Distance to the site's neighbours, density of states near the Fermi level and change in volume per atom for point defects in crystals that contain tellurium

Here we look at 13 point defects in crystals that contain tellurium. For each one, the table gives the distance to the site's neighbours, density of states near the Fermi level and change in volume per atom, calculated with HSE06 using the unnamed code.

| crystal | crystal structure | defect | mean distance to neighbours (Å) | DOS within 0.4 eV of the Fermi level (states/eV per atom) | change in volume (%) |
|---|---|---|---|---|---|
| ScInTe2 | R3m | As-doped, cell of 28 atoms | 2.745 | 0.102 | -2.22 |
| ZrTe | WC type | Se-doped, cell of 36 atoms | 2.825 | 0.144 | -0.88 |
| Ag2HgSnTe2Se2 | Fmm2 | In-doped, cell of 32 atoms | 2.699 | 0.195 | -0.45 |
| PtTe2 | CdI2 type | Fe-doped, cell of 27 atoms | 2.572 | 0.202 | -1.40 |
| GeSn2Te4 | P-1 | Al-doped, cell of 35 atoms | 2.876 | 0.297 | -0.53 |
| NbTe2 | C2/m | Bi-doped, cell of 27 atoms | 2.926 | 0.338 | -0.36 |
| La4InTe3 | I4/mmm | Pb-doped, cell of 32 atoms | 3.253 | 0.346 | 0.17 |
| PdTe2 | CdI2 type | Pt-doped, cell of 27 atoms | 2.681 | 0.350 | 0.38 |
| GaTe | rock salt | I-doped, cell of 32 atoms | 3.053 | 0.363 | 1.30 |
| InTe | rock salt | Al-doped, cell of 32 atoms | 2.912 | 0.393 | -0.78 |
| Hf5Te4 | I4/m | I-doped, cell of 27 atoms | 2.973 | 0.431 | -0.11 |
| PdTe | NiAs type | 6.25% Bi | 3.043 | 0.436 | 3.82 |
| Zr5Te4 | I4/m | 6.67% Ta | 3.091 | 0.469 | -1.06 |

Crystals with a higher density of states near the Fermi level mostly have a larger distance to the site's neighbours as well. Here is one case that does not fit: the density of states near the Fermi level is 0.431 states/eV per atom for I-doped Hf5Te4 and 0.346 states/eV per atom for Pb-doped La4InTe3, while the distance to the site's neighbours is 2.973 Å for I-doped Hf5Te4 and 3.253 Å for Pb-doped La4InTe3, so I-doped Hf5Te4 has the smaller distance to the site's neighbours of the two. Of all the crystals in the table, Zr5Te4 with 6.67% Ta has the highest density of states near the Fermi level, 0.469 states/eV per atom, and As-doped ScInTe2 has the lowest, 0.102 states/eV per atom.